## Comparison of formation energy, effective electron mass and effective hole mass across crystals of space group C2/c

The table below lists the formation energy, effective electron mass and effective hole mass of 9 crystals of space group C2/c, as calculated with PBEsol in GPAW 26.7.0. The mean atomic mass is not a result of the calculations but follows directly from the chemical formula.

| crystal | formation energy (eV/atom) | electron mass (mₑ) | mean atomic mass (u) | hole mass (mₑ) |
|---|---|---|---|---|
| PdAs2 | -0.278 | 0.201 | 85.4 | 0.20 |
| Zr3HfS8 | -1.505 | 0.714 | 59.1 | 0.31 |
| FeHO2 | -1.158 | 4.735 | 22.2 | 1.04 |
| SiGeO4 | -2.137 | 0.510 | 27.5 | 1.92 |
| CsGaS2 | -1.084 | 0.316 | 66.7 | 1.95 |
| SrC2N2O2 | -1.157 | 0.642 | 24.5 | 1.98 |
| MgGeO3 | -2.188 | 0.344 | 29.0 | 2.02 |
| HfSiO4 | -2.922 | 0.710 | 45.1 | 2.08 |
| RbNaTiO3 | -2.474 | 1.828 | 34.1 | 2.38 |

A tendency can be seen in the table: where the formation energy is higher, the effective hole mass is usually smaller. The trend does not hold for CsGaS2 and Zr3HfS8: although CsGaS2 has the higher formation energy of the two (-1.084 eV/atom against -1.505 eV/atom), its effective hole mass of 1.95 mₑ is larger than the 0.31 mₑ of Zr3HfS8. The crystals FeHO2 and SrC2N2O2 have nearly the same formation energy (-1.158 eV/atom and -1.157 eV/atom), yet their values of effective hole mass differ clearly: 1.04 mₑ against 1.98 mₑ. Of the crystals listed, RbNaTiO3 has the largest effective hole mass (2.38 mₑ), while PdAs2 has the smallest effective hole mass (0.20 mₑ).